**Computed net spin moment per atom and mean nearest-neighbour distance for crystals that contain strontium**

The table we put together listed the net spin moment per atom and mean nearest-neighbour distance of 11 crystals that contain strontium, all calculated with PBE in the unnamed code.

| crystal | structure | net moment per atom (μB) | mean nearest-neighbour distance (Å) |
|---|---|---|---|
| SrEuO2 | P2/m | 1.746 | 2.546 |
| SrCo3O4 | Pm-3m | 1.125 | 2.275 |
| SrNd4PbO8 | Amm2 | 0.857 | 2.361 |
| SrMnF4 | I4/mcm | 0.833 | 2.139 |
| SrRuO3 | Imma | 0.381 | 2.100 |
| BaSrZrMnO6 | Pmmm | 0.300 | 2.138 |
| BaSrTiRuO6 | F-43m | 0.200 | 2.151 |
| Sr2RuSnO6 | P4/mmm | 0.189 | 2.169 |
| SrLiTiH6 | F-43m | 0.111 | 1.970 |
| SrVZnO4 | I4mm | 0.110 | 1.930 |
| Sr2NiTeO6 | P4/mbm | 0.048 | 2.080 |

Looking down the net spin moment per atom column, SrEuO2 came out on top with 1.746 μB, while Sr2NiTeO6 was at the other end with 0.048 μB. There was a rough trend: a larger mean nearest-neighbour distance tended to come with a larger net spin moment per atom. Sr2RuSnO6 and SrRuO3 were among the cases that broke the trend. With 2.169 Å, Sr2RuSnO6 had a mean nearest-neighbour distance that was larger than the 2.100 Å of SrRuO3, and still its net spin moment per atom of 0.189 μB was smaller than the 0.381 μB of SrRuO3.